## Calculated lattice parameter c, volume per atom, density and formation energy for crystals of space group P312

I ran PBE+D3(BJ) calculations in VASP 6.6.1 for 7 crystals of space group P312, and the table gives their lattice parameter c, volume per atom, density and formation energy.

```
crystal  c (Å)  volume per atom (Å³)  density (g/cm³)  formation energy (eV/atom)
SiPbCl6   5.94                29.599            3.142                       −1.15
GePbCl6   6.01                30.343            3.369                       −0.99
ZrHfCl6   6.04                23.834            4.201                       −1.79
GePbBr6   6.40                34.746            4.536                       −0.81
TaVSnS6   5.53                19.801            5.059                       −0.79
BiSbI6    6.91                41.422            5.473                       −0.72
GePbI6    6.81                38.284            5.645                       −0.59
```

- At the top of the lattice parameter c range is BiSbI6 with 6.91 Å, and at the bottom is TaVSnS6 with 5.53 Å.
- Where the volume per atom is larger, the lattice parameter c is mostly larger too.
- An exception to this is SiPbCl6. Its volume per atom (29.599 Å³) is larger than that of ZrHfCl6 (23.834 Å³), yet its lattice parameter c (5.94 Å) is smaller than the 6.04 Å of ZrHfCl6.
- I split the table into the 3 crystals that contain chlorine and the others. The mean lattice parameter c is 6.00 Å in the first group and 6.41 Å in the second.